Listed here are 16 crystals of three elements together with their formation energy and minimum direct gap, which were computed with PBEsol using GPAW. The mean atomic mass listed in the table is not a result of the calculations but follows directly from the chemical formula.

```
crystal   structure  formation energy (eV/atom)  mean atomic mass (u)  minimum direct gap (eV)
Ge3SnTe4         Pm                     −0.1346                   106                    0.212
LuTaO4           Pc                     −3.2374                    70                    3.534
Ga4As3P          Cm                     −0.3221                    67                    0.657
ZrHf3O8        Pmmm                     −3.4966                    63                    3.601
Li2AgSb       F-43m                     −0.4730                    61                    0.225
Zr3HfS8        C2/c                     −1.5051                    59                    0.821
Si5GeSn2      P-42m                      0.1115                    56                    0.260
GaInS3           Cc                     −0.6135                    56                    1.223
WSnO5            Cc                     −1.8675                    55                    1.708
Zr3HfO8       P-42m                     −3.5277                    48                    4.231
KCu3O2         R-3m                     −0.5634                    44                    1.501
TiP2S6         Fdd2                     −0.6133                    34                    1.418
Li2PtH4      I4/mmm                     −0.4389                    30                    2.206
CaMgO2         R-3m                     −2.8176                    24                    4.373
TiSiO4           P2                     −2.8679                    23                    4.032
NaLi5P2        P3m1                     −0.6131                    15                    1.617
```

Of all the crystals in the table, Si5GeSn2 shows the highest formation energy (0.1115 eV/atom) and Zr3HfO8 the lowest (−3.5277 eV/atom). In general, a larger minimum direct gap goes along with a lower formation energy in this set. This is not without exceptions. Li2PtH4, whose minimum direct gap of 2.206 eV is larger than that of Zr3HfS8 (0.821 eV), has a formation energy of −0.4389 eV/atom, which is higher than the −1.5051 eV/atom of Zr3HfS8.